This table gives the mean nearest-neighbour distance and formation energy of 7 crystals that contain sulfur. The values are results of calculations with PBE in CP2K.

```
crystal,mean nearest-neighbour distance (Å),formation energy (eV/atom)
WS3 (P4/nmm),2.23,-0.14
Ge8Se5S3 (C2/m),2.77,-0.24
Ge4SeS3 (Cmmm),2.73,-0.24
Ge4SeS3 (C2/m),2.74,-0.24
TaSnS8 (P422),2.24,-0.27
Ti2WMoSe2S2 (P3m1),2.48,-0.61
HfSnSe2S2 (P1),2.63,-0.75
```

Among these crystals, the formation energy of WS3 is highest, namely -0.14 eV/atom. That of HfSnSe2S2 is lowest, namely -0.75 eV/atom. No clear connection between the mean nearest-neighbour distance and the formation energy can be seen here. Of the crystals listed, 3 contain germanium. Their mean formation energy is -0.24 eV/atom. The mean for the remainder is -0.44 eV/atom.